Results for crystals that contain silicon: shear modulus, formation energy and minimum optical phonon frequency

The table below lists the shear modulus, formation energy and minimum optical phonon frequency of 7 crystals that contain silicon, calculated with MACE-MPA-0 in MACE.

```
crystal               shear modulus (GPa)  formation energy (eV/atom)  min. optical phonon at Γ (cm⁻¹)
ZrSi2SnO8 (Pm)                     112.06                     -2.5581                            119.5
ScTaSi2O8 (I-4)                     93.48                     -3.0326                            175.5
CoNi3Si2 (P2_1/m)                   79.26                     -0.5243                            105.6
Co3Ni2Si10 (I4/mmm)                 67.64                     -0.4550                             96.3
LaZnNiSi (Cmmm)                     41.59                     -0.6116                             61.9
TiVSi (half-Heusler)                15.82                      0.3368                            205.3
SiSnSb2 (P4/mmm)                     8.17                      0.3156                             25.6
```

ScTaSi2O8 shows the lowest formation energy (-3.0326 eV/atom), and TiVSi the highest (0.3368 eV/atom). The shear modulus and the formation energy broadly move in opposite directions. Crystals with a higher shear modulus mostly have a lower formation energy. This does not hold for ZrSi2SnO8 and ScTaSi2O8. Although the shear modulus of ZrSi2SnO8 is higher (112.06 GPa compared with 93.48 GPa), its formation energy is higher (-2.5581 eV/atom compared with -3.0326 eV/atom).